### A table of Fermi velocity, density and volume per atom for crystals of two elements

We report the Fermi velocity, density and volume per atom of 15 crystals of two elements, calculated at the r2SCAN level with GPAW. The mean atomic mass is not a calculated result but follows directly from the formula.

| crystal | structure | mean Fermi velocity (×10⁵ m/s) | density (g/cm³) | mean atomic mass (u) | volume per atom (Å³) |
|---|---|---|---|---|---|
| CoP | NiAs type | 5.4 | 6.3 | 44.95 | 11.84 |
| WC | wurtzite | 3.6 | 13.0 | 97.93 | 12.51 |
| Cu2Pt | I4/mmm | 8.6 | 13.8 | 107.39 | 12.90 |
| HgO | CsCl type | 1.8 | 13.5 | 108.29 | 13.35 |
| TaC | zinc blende | 7.6 | 11.5 | 96.48 | 13.93 |
| CuAg | R-3m | 12.9 | 9.7 | 85.71 | 14.64 |
| Rh2As | antifluorite | 7.9 | 10.0 | 93.58 | 15.57 |
| TaSi | Cmmm | 8.8 | 11.1 | 104.52 | 15.63 |
| AgW | Cmmm | 6.0 | 14.7 | 145.86 | 16.50 |
| TaMo | Cmmm | 6.7 | 13.7 | 138.45 | 16.77 |
| Ta3Rh | Cu3Au type | 3.8 | 15.6 | 161.44 | 17.18 |
| LiAl2 | fluorite | 11.8 | 1.9 | 20.30 | 17.64 |
| Na3Au | Fm-3m | 8.3 | 4.6 | 66.48 | 23.92 |
| ZrBr2 | fluorite | 1.4 | 5.5 | 83.68 | 25.35 |
| AsTe | rock salt | 15.5 | 6.6 | 101.26 | 25.52 |

In this set, the density spans 1.9 g/cm³ (LiAl2) to 15.6 g/cm³ (Ta3Rh). Crystals with a higher mean atomic mass tend to have a higher density as well. The trend does not hold for TaSi and WC. Although TaSi has the higher mean atomic mass (104.52 u versus 97.93 u), its density of 11.1 g/cm³ is lower than the 13.0 g/cm³ of WC. Density is mean atomic mass over volume per atom, so the larger volume per atom of TaSi (15.63 Å³ against 12.51 Å³ for WC) makes it the less dense crystal despite its heavier atoms. The 4 crystals that contain tantalum have a mean density of 13.0 g/cm³, compared with 9.1 g/cm³ for the rest.